## Calculated degree of spin polarisation near the Fermi level, density, volume per atom and maximum atomic spin moment of crystals that contain sulfur

Table contents: degree of spin polarisation near the Fermi level, density, volume per atom and maximum atomic spin moment of 10 crystals that contain sulfur, from optB88-vdW calculations performed with SIESTA 5.4.2.

| crystal | structure | degree of spin polarisation (%) | density (g/cm³) | volume per atom (Å³) | max. spin moment of an atom (μB) |
|---|---|---|---|---|---|
| FeCu3Se2S2 | Cmm2 | 93.6 | 4.893 | 19.88 | 2.782 |
| MnCu3Se2S2 | Cmm2 | 97.7 | 4.707 | 20.62 | 2.408 |
| CrS2 | P-3m1 | 81.6 | 3.684 | 17.44 | 2.325 |
| NaCoCuS2 | P3m1 | 42.4 | 4.089 | 17.02 | 1.847 |
| VCrSe2S2 | P3m1 | 36.0 | 4.781 | 18.81 | 0.942 |
| ZrVTe2S2 | P-6m2 | 26.9 | 5.530 | 23.09 | 0.828 |
| VMoS4 | P-6m2 | 40.6 | 4.223 | 18.03 | 0.772 |
| NaTiS2 | R-3m | 32.5 | 3.058 | 18.32 | 0.672 |
| NaNiCuS2 | P3m1 | 19.1 | 4.126 | 16.85 | 0.649 |
| Ni2SBr2O | Pmm2 | 15.5 | 4.906 | 18.35 | 0.348 |

The degree of spin polarisation near the Fermi level ranges from 15.5 % for Ni2SBr2O to 97.7 % for MnCu3Se2S2. Crystals with a higher degree of spin polarisation near the Fermi level tend to have a larger maximum atomic spin moment. Compared with FeCu3Se2S2, MnCu3Se2S2 has a higher degree of spin polarisation near the Fermi level (97.7 % against 93.6 %), while its maximum atomic spin moment is smaller (2.408 μB against 2.782 μB). The degree of spin polarisation near the Fermi level averages 75.8 % over the 3 entries that contain selenium and 36.9 % over all other entries.